## Computed formation energy and minimum direct gap of crystals of four elements

Using PBE in Quantum ESPRESSO, we computed the formation energy and minimum direct gap of 17 crystals of four elements. The table summarizes these results. The mean atomic mass is not a computed result. It follows directly from the chemical formula.

| crystal | structure | formation energy (eV/atom) | minimum direct gap (eV) | mean atomic mass (u) |
|---|---|---|---|---|
| RbBa4Sb3O | I4/mcm | -1.3215 | 1.06 | 113 |
| Mg2Cd2HgSe5 | P3m1 | -0.7784 | 0.26 | 87 |
| Hf2TiPb3O9 | P4/mmm | -2.4015 | 1.81 | 78 |
| Zn3Cd2Se2S3 | R3m | -0.6768 | 0.67 | 68 |
| LiYTeO | P3m1 | -1.8593 | 0.65 | 60 |
| LaLuAl2O6 | I-42m | -3.2486 | 3.95 | 46 |
| Al4SbAsP2 | Cm | -0.4314 | 0.93 | 46 |
| Ca2ZrHfO6 | R3m | -3.1979 | 3.76 | 45 |
| AlGa4InN6 | Cm | -0.5014 | 1.53 | 42 |
| CaLaScO4 | I4mm | -3.2275 | 3.51 | 41 |
| Sc2GaInO6 | P-6m2 | -2.5258 | 2.49 | 37 |
| Ca2TiSnO6 | Amm2 | -2.5957 | 3.28 | 34 |
| K6TaNbO16 | C2 | -1.4202 | 3.05 | 32 |
| CaSc2ZrO6 | R3 | -3.3964 | 4.39 | 32 |
| LiNbGeO5 | Pnma | -2.2244 | 3.76 | 32 |
| YNbSi2O8 | I-4m2 | -2.8630 | 2.71 | 30 |
| Mg4SiGeO8 | P3m1 | -2.5110 | 3.84 | 23 |

A larger minimum direct gap usually goes with a lower formation energy in this set. An exception appears for LiNbGeO5 and YNbSi2O8. Their minimum direct gaps are 3.76 eV and 2.71 eV, so the minimum direct gap of LiNbGeO5 is larger. Their formation energies are -2.2244 eV/atom and -2.8630 eV/atom, so the formation energy of LiNbGeO5 is higher.